## Crystals that contain cobalt: transverse speed of sound and Poisson's ratio

For 12 crystals that contain cobalt I ran MACE-MPA-0 calculations in MACE 0.3.16. The table gives the resulting transverse speed of sound and Poisson's ratio.

| crystal | transverse speed of sound (km/s) | Poisson's ratio |
|---|---|---|
| CoMo2 (Fmmm) | 2.45 | 0.385 |
| Co3PtSi4 (R3) | 3.03 | 0.345 |
| Fe2CoNi (I4/mmm) | 2.57 | 0.338 |
| CoCu3Pt2 (P3m1) | 2.31 | 0.329 |
| FeCoPd (P3m1) | 2.59 | 0.321 |
| Fe3Co4Pt5 (Pmmm) | 2.63 | 0.301 |
| Mn2CoNi2 (I4mm) | 3.16 | 0.299 |
| FeCo7Ni8 (Fmmm) | 3.56 | 0.281 |
| Mn3Co2NiSi6 (Cmmm) | 3.80 | 0.281 |
| NbCo6Si6 (P6/mmm) | 4.00 | 0.281 |
| Al5Co2PtRu2 (P4mm) | 3.47 | 0.280 |
| Co3Pd (Cu3Au type) | 3.23 | 0.272 |

CoMo2 has the highest Poisson's ratio in the table, 0.385. Co3Pd has the lowest, 0.272. Crystals with a higher transverse speed of sound mostly have a lower Poisson's ratio. Compare Mn3Co2NiSi6 and Co3Pd. The transverse speed of sound of Mn3Co2NiSi6 is higher (3.80 km/s against 3.23 km/s), but its Poisson's ratio, 0.281, is higher than that of Co3Pd, 0.272. Co3PtSi4 and CoCu3Pt2 break the tendency too. Co3PtSi4 has the higher transverse speed of sound (3.03 km/s against 2.31 km/s), yet its Poisson's ratio is higher (0.345 against 0.329).